Here we give calculated bulk modulus and maximum atomic spin moment for 9 crystals of space group C2/m. All values come from PBEsol runs in the unnamed code.

| crystal | bulk modulus (GPa) | max. spin moment of an atom (μB) |
|---|---|---|
| Al2CoRh | 168.74 | 0.59 |
| TiV3O8 | 242.34 | 0.77 |
| MgVO2 | 164.35 | 1.95 |
| Ca2Ti2MnO8 | 137.32 | 2.39 |
| Sr4MnCuO6 | 95.10 | 2.80 |
| MnRu5Sn6 | 146.91 | 3.21 |
| Nb2Mn2O7 | 104.92 | 3.92 |
| EuGaO3 | 134.87 | 5.96 |
| GdGa3O6 | 129.96 | 6.85 |

Crystals with a larger maximum atomic spin moment tend to have a lower bulk modulus. EuGaO3 runs against this trend: its maximum atomic spin moment is larger than that of Sr4MnCuO6 (5.96 μB against 2.80 μB), yet its bulk modulus, at 134.87 GPa, is higher than the 95.10 GPa of Sr4MnCuO6. The highest bulk modulus in the table belongs to TiV3O8 (242.34 GPa), the lowest to Sr4MnCuO6 (95.10 GPa). Taken as a group, the 4 crystals that contain manganese have a mean bulk modulus of 121.06 GPa, while the others have one of 168.05 GPa.